Calculations with PBEsol in VASP were performed for 7 crystals that contain nickel, and the resulting mean nearest-neighbour distance, formation energy and density are collected in the table below. The values of the mean atomic mass follow directly from the chemical formula and are not calculated results.

| crystal | structure | mean atomic mass (u) | mean nearest-neighbour distance (Å) | formation energy (eV/atom) | density (g/cm³) |
|---|---|---|---|---|---|
| Ni2CuAg3 | Amm2 | 84.1 | 2.5745 | 0.1778 | 10.225 |
| MnNi2Pd | I-4m2 | 69.7 | 2.5747 | -0.0280 | 9.586 |
| MnFe2Co2Ni7 | Amm2 | 57.9 | 2.4360 | -0.0578 | 9.041 |
| GdCo3Ni2 | P6/mmm | 75.2 | 2.4656 | -0.1549 | 9.492 |
| NiRu3Si8 | Pmmm | 48.9 | 2.3662 | -0.4060 | 5.715 |
| CoNiRu2Si8 | P2/m | 45.4 | 2.3159 | -0.4318 | 5.486 |
| SrTiNi2P2 | R3m | 52.5 | 2.3694 | -0.7846 | 5.202 |

MnNi2Pd is found to have the largest mean nearest-neighbour distance in the table (2.5747 Å), while CoNiRu2Si8 has the smallest (2.3159 Å). For most entries, a higher mean atomic mass is accompanied by a larger mean nearest-neighbour distance. An exception is found in Ni2CuAg3 and MnNi2Pd: Ni2CuAg3 has the higher mean atomic mass of the two (84.1 u against 69.7 u), yet its mean nearest-neighbour distance is smaller than that of MnNi2Pd (2.5745 Å against 2.5747 Å).